# Computed electron affinity, ionisation energy and minimum direct gap: films with (11-20) faces

SIESTA calculations with PBEsol+D3 give the electron affinity, ionisation energy and minimum direct gap listed here for 6 films with (11-20) faces. Atomic positions and cells were first relaxed with r2SCAN.

| crystal | crystal structure | film | electron affinity (eV) | ionisation energy (eV) | minimum direct gap (eV) |
|---|---|---|---|---|---|
| KBrO3(11-20) | R3m | 14.8 Å | 2.49 | 6.377 | 3.9 |
| Zn3Hg2SeS4(11-20) | R3m | 4.0 Å | 3.58 | 5.894 | 2.3 |
| Mg2Cd3Te5(11-20) | R3m | 9.2 Å | 3.62 | 5.548 | 1.9 |
| MgCdAsCl(11-20) | P3m1 | 6.6 Å | 4.34 | 5.008 | 0.7 |
| GaInAs2(11-20) | R3m | 10.4 Å | 3.98 | 4.853 | 0.9 |
| In2AsP(11-20) | R3m | 6.3 Å | 4.48 | 5.062 | 0.9 |

Crystals with a higher ionisation energy mostly have a larger minimum direct gap as well. MgCdAsCl(11-20) does not fit this trend. Its ionisation energy is higher than that of GaInAs2(11-20) (5.008 eV against 4.853 eV), yet its minimum direct gap is smaller (0.7 eV against 0.9 eV). Split by whether they contain arsenic, the crystals give mean minimum direct gap values of 0.8 eV (3 crystals) and 2.7 eV (the rest).